## A survey of density of states near the Fermi level and mean nearest-neighbour distance in crystals that contain yttrium

Below, 15 crystals that contain yttrium are compared by their density of states near the Fermi level and mean nearest-neighbour distance, each calculated with optB88-vdW as implemented in CP2K 2026.2.

```
crystal,DOS within 0.2 eV of the Fermi level (states/eV per atom),mean nearest-neighbour distance (Å)
YB6 (Pm-3m),0.123,1.821
YIrC2 (Amm2),0.233,1.873
YH2 (fluorite),0.226,2.238
YTaCu2Si4 (P4mm),0.287,2.555
YS (rock salt),0.443,2.756
YPt3 (Cu3Au type),0.721,2.917
Y2TeSe (R-3m),0.434,2.923
YAl2 (cubic Laves),0.626,2.940
YAu2 (I4/mmm),0.368,3.000
Y4Te3 (R-3m),0.663,3.073
YZn (CsCl type),1.165,3.091
YAu (CsCl type),0.593,3.108
YCd3 (Fm-3m),0.351,3.123
YMg (CsCl type),1.284,3.297
YPb3 (Cu3Au type),0.633,3.492
```

Looking down the table, the crystals with a larger mean nearest-neighbour distance mostly show a higher density of states near the Fermi level as well. Not every crystal follows this pattern. Compare YCd3 and YPt3, whose mean nearest-neighbour distance values are 3.123 Å and 2.917 Å, respectively. Although the mean nearest-neighbour distance of YCd3 is larger, its density of states near the Fermi level (0.351 states/eV per atom) is lower than that of YPt3 (0.721 states/eV per atom).

YZn and YCd3 have nearly the same mean nearest-neighbour distance (3.091 Å and 3.123 Å), yet their density of states near the Fermi level values differ clearly, at 1.165 states/eV per atom and 0.351 states/eV per atom. At one end of the range sits YMg, with a density of states near the Fermi level of 1.284 states/eV per atom. At the other end is YB6, with 0.123 states/eV per atom.